## Computed distance to the site's neighbours and change in volume per atom of selected point defects in crystals that contain zirconium

This table gives the distance to the site's neighbours and change in volume per atom of 12 point defects in crystals that contain zirconium, as obtained from PET-OMat-S+D3(BJ) calculations carried out in UPET 0.3.1.

```
crystal     crystal structure                                                               defect  mean distance to neighbours (Å)  change in volume (%)
ZrS2                CdI2 type                                           Nb-doped, cell of 27 atoms                             2.49                -2.331
ZrTiSn2S8                P3m1                                                              12.5% P                             2.50                -0.911
Zr3HfO8                  Pmm2                                            V-doped, cell of 24 atoms                             1.90                -0.904
ZrTiPb2O6                I4mm                                                               25% Bi                             2.35                -0.578
BaZrO3       cubic perovskite                                            K-doped, cell of 35 atoms                             3.02                -0.521
ZrHfS4                  P-3m1  P-doped, +1.5% biaxial strain in the (0001) plane, cell of 24 atoms                             2.57                -0.304
Zr2HfTiO8               I-42m                                            F-doped, cell of 24 atoms                             2.03                 0.111
ZrTi2Pb3O9                 Pm                                           Hf-doped, cell of 30 atoms                             2.05                 1.274
Zr2Sn2SeS7               P3m1                                                             14.3% Br                             2.79                 1.294
ZrHf3O8                 P-42m                                           In-doped, cell of 48 atoms                             2.11                 1.345
ZrTiO4                  I-4m2                                           Sb-doped, cell of 30 atoms                             2.03                 1.955
ZrO2                   Pca2_1                                                             12.5% Cd                             2.33                 2.169
```

The change in volume per atom does not follow the distance to the site's neighbours in any obvious way here. The distance to the site's neighbours hardly distinguishes ZrTiPb2O6 with 25% Bi (2.35 Å) from ZrO2 with 12.5% Cd (2.33 Å), but the change in volume per atom does: -0.578 % against 2.169 %. Among the crystals in the table, K-doped BaZrO3 has the largest distance to the site's neighbours (3.02 Å) and V-doped Zr3HfO8 has the smallest distance to the site's neighbours (1.90 Å).